# Crystals of two elements compared by volume per atom and band gap

The 12 crystals of two elements in this table are compared by volume per atom and band gap. The calculations used AM05 and were run in SIESTA 5.4.2.

| crystal | structure | volume per atom (Å³) | band gap (eV) |
|---|---|---|---|
| NaBi | P4/mmm | 28.46 | 0.0 |
| Si2Ge | I-4m2 | 21.23 | 0.6 |
| Cu2Sn | P4/nmm | 15.49 | 0.0 |
| CaO | rock salt | 13.74 | 3.6 |
| RhRu | P2/m | 13.39 | 0.0 |
| MnF2 | rutile | 13.18 | 1.4 |
| ZnRh | CsCl type | 13.11 | 0.0 |
| HfO2 | rutile | 12.40 | 3.8 |
| Zn2C | Pnnm | 12.14 | 0.0 |
| Si3N4 | P6_3/m | 10.56 | 4.0 |
| AlN | wurtzite | 10.50 | 4.2 |
| AlN | rock salt | 8.33 | 4.5 |

The 3 crystals that contain nitrogen have a mean band gap of 4.2 eV. For the others the mean is 1.0 eV. Sorted by volume per atom, the crystals fall roughly into the reverse order by band gap. A larger volume per atom usually comes with a smaller band gap. CaO and Zn2C run against this tendency. Although the volume per atom of CaO is larger, 13.74 Å³ as against 12.14 Å³, its band gap (3.6 eV) is larger than that of Zn2C (0.0 eV). In the same way, the band gap of Si2Ge (0.6 eV) is larger than that of RhRu (0.0 eV), even though Si2Ge has the larger volume per atom of the two (21.23 Å³ and 13.39 Å³ respectively).